**Calculated band gaps of crystals that contain indium**

The band gaps given here for 8 crystals that contain indium were obtained by calculation, with AM05 as the method and Elk 10.4.9 as the code. Before these calculations, the crystal structures had been relaxed with a different method, PBEsol. While the other values are calculated, the mean atomic mass is simply obtained from the chemical formula.

| crystal | structure | mean atomic mass (u) | band gap (eV) |
|---|---|---|---|
| AlInSbAs | P3m1 | 85 | 0.0 |
| Co3InN | Pm-3m | 61 | 0.0 |
| InNiAuPd | P3m1 | 119 | 0.0 |
| ZrIn | CsCl type | 103 | 0.0 |
| InAgO2 | R-3m | 64 | 0.3 |
| InAlSb2 | P3m1 | 96 | 0.4 |
| GaInN2 | R-3m | 53 | 0.6 |
| ScInN2 | P3m1 | 47 | 1.5 |

For the 3 entries that contain nitrogen, the band gap averages 0.7 eV, compared with 0.1 eV for all other entries. In general, a higher mean atomic mass goes along with a smaller band gap in these crystals, with some exceptions. The comparison between InAlSb2 and Co3InN departs from this pattern, since InAlSb2 has the higher mean atomic mass, 96 u against 61 u, while its band gap is larger, 0.4 eV against 0.0 eV.